Crystals of space group P4/mmm compared by density and minimum optical phonon frequency

The table lists the density and minimum optical phonon frequency of 8 crystals of space group P4/mmm. All values were calculated with PET-OMat-S in UPET.

| crystal | density (g/cm³) | min. optical phonon at Γ (cm⁻¹) |
|---|---|---|
| Mn2PdIr | 11.57 | 117 |
| MnFe2CoNi8 | 8.67 | 113 |
| TiNbAl2Co4 | 6.95 | 166 |
| ZnGa2 | 6.20 | 20 |
| LaYTi2O6 | 5.75 | −201 |
| ScNbCd2O6 | 5.71 | −224 |
| CsRbSn2I6 | 4.07 | −26 |
| Na4SrSe2I2 | 3.00 | −26 |

A higher minimum optical phonon frequency usually goes with a higher density here. This is a tendency, not a strict rule. Compare Na4SrSe2I2 with ScNbCd2O6. The minimum optical phonon frequency of Na4SrSe2I2 is higher, at −26 cm⁻¹ versus −224 cm⁻¹. Its density, at 3.00 g/cm³ versus 5.71 g/cm³, is lower all the same. Mn2PdIr has the highest density in the table, at 11.57 g/cm³. Na4SrSe2I2 has the lowest, at 3.00 g/cm³.

Imaginary phonon frequencies are given here as negative numbers. A frequency of this kind means that the structure is unstable in this form.